## Crystals of space group P4/nmm that contain arsenic: calculated elastic constant C13, lattice parameter c and heat capacity at 300 K

Here are the elastic constant C13, lattice parameter c and heat capacity at 300 K I got for 7 crystals of space group P4/nmm that contain arsenic. All values were calculated in Quantum ESPRESSO 7.5 with PBEsol.

| crystal | C13 (GPa) | c (Å) | isobaric heat capacity at 300 K (J/(K·mol of atoms)) |
|---|---|---|---|
| BaZnAsF | 39.4 | 9.430 | 24.22 |
| SrZnAsF | 38.4 | 9.000 | 24.00 |
| CaZnAsF | 39.7 | 8.673 | 23.78 |
| TaSiAs | 96.4 | 7.853 | 22.64 |
| MoSiAs | 120.7 | 7.658 | 23.05 |
| NaMgAs | 19.8 | 7.129 | 24.17 |
| NaZnAs | 21.7 | 7.053 | 24.63 |

There was a general tendency for a higher heat capacity at 300 K to go with a lower elastic constant C13. This did not hold for BaZnAsF compared with SrZnAsF. With a higher heat capacity at 300 K of 24.22 J/(K·mol of atoms) against 24.00 J/(K·mol of atoms), BaZnAsF still had a higher elastic constant C13, 39.4 GPa against 38.4 GPa.

The lowest heat capacity at 300 K belonged to TaSiAs (22.64 J/(K·mol of atoms)) and the highest heat capacity at 300 K to NaZnAs (24.63 J/(K·mol of atoms)). With only one element replaced by the next one down its group, the heat capacity at 300 K went up each time (CaZnAsF 23.78 J/(K·mol of atoms), SrZnAsF 24.00 J/(K·mol of atoms), BaZnAsF 24.22 J/(K·mol of atoms)). The 4 crystals that contain zinc had a mean heat capacity at 300 K of 24.16 J/(K·mol of atoms), against 23.29 J/(K·mol of atoms) for the rest.